I ran PET-OMAD-S calculations in UPET on 12 crystals of space group I4/mmm to get their density and mean nearest-neighbour distance. The table gives the results. The mean atomic mass is determined by the formula and is not a computed result.

| crystal | mean atomic mass (u) | density (g/cm³) | mean nearest-neighbour distance (Å) |
|---|---|---|---|
| Pt | 195.08 | 21.359 | 2.70 |
| Cu2Au | 108.02 | 13.538 | 2.54 |
| Hf2Mo | 150.98 | 13.007 | 2.81 |
| TiMo2 | 79.92 | 8.653 | 2.68 |
| ZrZn3 | 71.84 | 7.468 | 2.74 |
| LaCo2B2 | 55.68 | 7.248 | 2.17 |
| SrAg2Sn2 | 108.16 | 7.243 | 2.91 |
| Sc3InN4 | 38.21 | 5.514 | 2.23 |
| BaN2 | 55.11 | 5.101 | 1.71 |
| Na2La2Ti3O10 | 36.91 | 4.939 | 2.01 |
| Ba3Y2S6 | 71.11 | 4.016 | 2.71 |
| Ba | 137.33 | 3.892 | 4.23 |

The largest mean nearest-neighbour distance here belongs to Ba, at 4.23 Å. At the other end is BaN2, with 1.71 Å. Where the mean nearest-neighbour distance is larger, the mean atomic mass tends to be higher too, with some exceptions. Compare SrAg2Sn2 with Pt: the first has the larger mean nearest-neighbour distance (2.91 Å against 2.70 Å) and still the lower mean atomic mass (108.16 u against 195.08 u). The mean nearest-neighbour distance hardly differs between Pt (2.70 Å) and ZrZn3 (2.74 Å), while the mean atomic mass does, 195.08 u against 71.84 u.